# Films that contain tungsten: work function and surface energy

The table below lists the work function and surface energy of 11 films that contain tungsten, calculated with PBEsol in GPAW 26.7.0.

| crystal | crystal structure | film | work function (eV) | surface energy (J/m²) |
|---|---|---|---|---|
| WSiGe(010) | Cmmm | 12.0 Å | 4.4 | 2.093 |
| TaW3Si8(010) | Cmmm | 11.8 Å | 4.5 | 2.597 |
| WMoN(110) | I4_1md | 6.0 Å | 4.3 | 3.065 |
| WMo4C5(010) | Amm2 | 14.5 Å | 4.3 | 3.768 |
| HfWO4(010) | Pmmm | 3.4 Å | 4.7 | 1.258 |
| WP2(100) | Cmc2_1 | 9.5 Å | 4.9 | 2.653 |
| Rb2WCl6(111) | Fm-3m | 22.7 Å | 4.0 | 0.080 |
| ReW3(010) | Immm | 8.9 Å | 5.0 | 3.484 |
| WMo2(001) | Cmcm | 6.7 Å | 4.9 | 3.352 |
| WMoSi4(110) | Cmme | 5.9 Å | 4.9 | 2.748 |
| TiW4(001) | C2/m | 8.2 Å | 4.2 | 4.037 |

Of all entries, TiW4(001) had the highest surface energy (4.037 J/m²) and Rb2WCl6(111) the lowest (0.080 J/m²). The work function did not follow the surface energy in any evident way.